Point defects in crystals that contain barium: maximum gap near the Fermi level and maximum atomic spin moment

We consider 12 point defects in crystals that contain barium. Their maximum gap near the Fermi level and maximum atomic spin moment, given in the table, are results of PBEsol calculations carried out in Quantum ESPRESSO.

```json
[
  {"crystal": "Ba4Nb2O9", "crystal structure": "P6_3/m", "defect": "Hf-doped, cell of 30 atoms", "max. gap near the Fermi level (eV)": 3.71, "max. spin moment of an atom (μB)": 0.129},
  {"crystal": "Ba2TaGaO6", "crystal structure": "Fm-3m", "defect": "In-doped, cell of 40 atoms", "max. gap near the Fermi level (eV)": 2.53, "max. spin moment of an atom (μB)": 0.356},
  {"crystal": "BaSrHf2O6", "crystal structure": "Cmmm", "defect": "16.7% N", "max. gap near the Fermi level (eV)": 2.45, "max. spin moment of an atom (μB)": 0.584},
  {"crystal": "Ba2TiPbO6", "crystal structure": "Fm-3m", "defect": "4.17% N", "max. gap near the Fermi level (eV)": 0.81, "max. spin moment of an atom (μB)": 0.534},
  {"crystal": "BaCSNCl", "crystal structure": "P2_1/m", "defect": "C-on-N antisite, cell of 30 atoms", "max. gap near the Fermi level (eV)": 3.17, "max. spin moment of an atom (μB)": 0.099},
  {"crystal": "BaMnO3", "crystal structure": "P6_3mc", "defect": "Mn vacancy, cell of 29 atoms", "max. gap near the Fermi level (eV)": 0.46, "max. spin moment of an atom (μB)": 2.135},
  {"crystal": "BaLi4P2", "crystal structure": "I4_1/amd", "defect": "Ba vacancy, cell of 27 atoms", "max. gap near the Fermi level (eV)": 1.10, "max. spin moment of an atom (μB)": 0.151},
  {"crystal": "BaPbS2", "crystal structure": "R-3m", "defect": "Sb-doped, cell of 28 atoms", "max. gap near the Fermi level (eV)": 1.26, "max. spin moment of an atom (μB)": 0.243},
  {"crystal": "BaSnO3", "crystal structure": "cubic perovskite", "defect": "25% Fe", "max. gap near the Fermi level (eV)": 0.36, "max. spin moment of an atom (μB)": 3.091},
  {"crystal": "BaSrPI", "crystal structure": "R3m", "defect": "Ba vacancy, cell of 27 atoms", "max. gap near the Fermi level (eV)": 1.26, "max. spin moment of an atom (μB)": 0.344},
  {"crystal": "BaSrNiWO6", "crystal structure": "F-43m", "defect": "Rb-doped, cell of 40 atoms", "max. gap near the Fermi level (eV)": 0.52, "max. spin moment of an atom (μB)": 1.406},
  {"crystal": "BaTi2PbO6", "crystal structure": "Pmm2", "defect": "16.7% N", "max. gap near the Fermi level (eV)": 0.85, "max. spin moment of an atom (μB)": 0.600}
]
```

The largest maximum gap near the Fermi level in the table belongs to Hf-doped Ba4Nb2O9 (3.71 eV), the smallest to BaSnO3 with 25% Fe (0.36 eV). The maximum gap near the Fermi level and the maximum atomic spin moment tend to move in opposite directions: where the maximum gap near the Fermi level is larger, the maximum atomic spin moment is mostly smaller. One exception is In-doped Ba2TaGaO6. Its maximum gap near the Fermi level of 2.53 eV exceeds the 1.10 eV of the Ba vacancy in BaLi4P2, while its maximum atomic spin moment, at 0.356 μB, is larger than that of the Ba vacancy in BaLi4P2, at 0.151 μB.